**Band gap and volume per atom across crystals with the cubic perovskite structure**

The band gap and volume per atom in this table come from optB86b-vdW calculations in VASP and cover 15 crystals with the cubic perovskite structure.

\begin{tabular}{lrr}
\hline
crystal & band gap (eV) & volume per atom (Å³) \\
\hline
SrHfO3 & 3.8 & 13.93 \\
LaAlO3 & 3.6 & 10.89 \\
BaZrO3 & 3.2 & 14.84 \\
YAlO3 & 2.9 & 10.06 \\
SrTiO3 & 1.8 & 12.02 \\
SrSnO3 & 1.2 & 13.62 \\
CsInCl3 & 0.0 & 31.37 \\
AlInO3 & 0.0 & 10.09 \\
RbWO3 & 0.0 & 12.65 \\
SrNbO3 & 0.0 & 13.47 \\
CsTlCl3 & 0.0 & 33.11 \\
KWO3 & 0.0 & 12.26 \\
LiWO3 & 0.0 & 11.72 \\
NaWO3 & 0.0 & 11.86 \\
AgWO3 & 0.0 & 12.01 \\
\hline
\end{tabular}

I looked for a link between volume per atom and band gap here and did not find a clear one. LiWO3 11.72 Å³, NaWO3 11.86 Å³, KWO3 12.26 Å³, RbWO3 12.65 Å³: replacing one element by heavier members of its group raises the volume per atom at every step. The largest volume per atom in the table belongs to CsTlCl3 (33.11 Å³), the smallest to YAlO3 (10.06 Å³).